**Calculated volume per atom and density of states near the Fermi level, crystals of four elements**

The volume per atom and density of states near the Fermi level given here for 9 crystals of four elements came from PBE calculations run in VASP.

```
crystal            volume per atom (Å³)  DOS within 0.2 eV of the Fermi level (states/eV per atom)
Cd3CoAgRu3 (P4mm)                  16.7                                                       1.10
ScNi2RuO6 (R3)                     10.5                                                       0.75
Al4Ni2RhRu (R-3m)                  12.9                                                       0.54
Nb4WCN4 (R3m)                      10.8                                                       0.44
AlGa2Bi2N (I-4m2)                  24.6                                                       0.43
Ta4NbCrC4 (C2/m)                   12.5                                                       0.42
Li2Cd4AgAu (R3m)                   18.9                                                       0.29
Li4Mg2SnPb (R-3m)                  19.2                                                       0.23
GaIn3As3N (R3m)                    25.1                                                       0.14
```

Where the volume per atom was larger, the density of states near the Fermi level was mostly lower. Cd3CoAgRu3 and Nb4WCN4 did not fit this. The volume per atom of Cd3CoAgRu3 was larger (16.7 Å³ against 10.8 Å³), but its density of states near the Fermi level, 1.10 states/eV per atom, was higher than the 0.44 states/eV per atom of Nb4WCN4.

Another exception was found for AlGa2Bi2N, which had a larger volume per atom than Li2Cd4AgAu (24.6 Å³ and 18.9 Å³) but a density of states near the Fermi level that was higher (0.43 states/eV per atom and 0.29 states/eV per atom). The 3 crystals that contain ruthenium averaged 0.80 states/eV per atom in density of states near the Fermi level, while all other crystals averaged 0.33 states/eV per atom.